Calculated maximum atomic spin moment and gap between filled and empty levels across point defects in crystals that contain nitrogen

Covered here: 11 point defects in crystals that contain nitrogen, each with its maximum atomic spin moment and gap between filled and empty levels as calculated by r2SCAN+D4 in the unnamed plane-wave code. All crystal structures had been relaxed with r2SCAN before these calculations.

```
crystal     crystal structure                                     defect  max. spin moment of an atom (μB)  gap between filled and empty levels (eV)
Li2PNO2                Cmc2_1                                      25% C                             0.373                                     1.820
AlN                  wurtzite           N interstitial, cell of 49 atoms                             0.299                                     1.068
GaN               zinc blende               Ga vacancy, cell of 31 atoms                             0.503                                     0.638
Ba2ZnAsN               P2_1/m           N interstitial, cell of 31 atoms                             0.217                                     0.625
Al2InN3                    Cm    far pair of C dopants, cell of 36 atoms                             0.391                                     0.365
GaAl3N4                    Pm                 Cd-doped, cell of 32 atoms                             0.402                                     0.210
Al2Ga3InN6                 Cm                  C-doped, cell of 36 atoms                             0.348                                     0.177
LiNO3                    R-3c               Li vacancy, cell of 29 atoms                             0.043                                     0.000
NaCNO                     R3m               Na vacancy, cell of 51 atoms                             0.040                                     0.000
InAlN2                  I-42d               In vacancy, cell of 31 atoms                             0.182                                     0.000
AlGa2N3                    Cm  N vacancy (site 3 of 6), cell of 35 atoms                             0.069                                     0.000
```

As a rule, though not always, the entries with a larger maximum atomic spin moment also show a larger gap between filled and empty levels. For Cd-doped GaAl3N4 (maximum atomic spin moment 0.402 μB, gap between filled and empty levels 0.210 eV) and the N interstitial in AlN (maximum atomic spin moment 0.299 μB, gap between filled and empty levels 1.068 eV), the tendency fails: the larger maximum atomic spin moment belongs to Cd-doped GaAl3N4, yet its gap between filled and empty levels is smaller. Also against the trend: the Ga vacancy in GaN has a larger maximum atomic spin moment than Li2PNO2 with 25% C (0.503 μB vs. 0.373 μB) but a smaller gap between filled and empty levels (0.638 eV vs. 1.820 eV).